**Calculated effective hole mass, effective electron mass and minimum direct gap of sheets that contain sulfur**

Calculations with SCAN in VASP gave the effective hole mass, effective electron mass and minimum direct gap of 6 sheets that contain sulfur, which are listed here. Prior to these calculations, the structures were relaxed with r2SCAN+D3(BJ).

```
crystal             form  hole mass (mₑ)  electron mass (mₑ)  minimum direct gap (eV)
WS2         single layer           0.384                 0.3                     1.93
Bi2Sb2Te5S  single layer           0.413                 0.1                     1.05
HfPt2S6         2 layers           0.999                 0.9                     1.71
W2MoS6          2 layers           1.176                 0.4                     1.34
WMoSe2S2        2 layers           1.198                 0.4                     1.11
MoSeS           2 layers           1.280                 0.5                     1.02
```

The effective hole mass is mostly smaller where the minimum direct gap is larger, though not in every case. The tendency does not hold for W2MoS6 and Bi2Sb2Te5S. Although W2MoS6 has the larger minimum direct gap, 1.34 eV compared with 1.05 eV, its effective hole mass of 1.176 mₑ is larger than the 0.413 mₑ of Bi2Sb2Te5S. The mean minimum direct gap is 1.16 eV among the 3 crystals that contain molybdenum and 1.56 eV among the others. Of the crystals listed, WS2 has the largest minimum direct gap (1.93 eV) and MoSeS the smallest minimum direct gap (1.02 eV).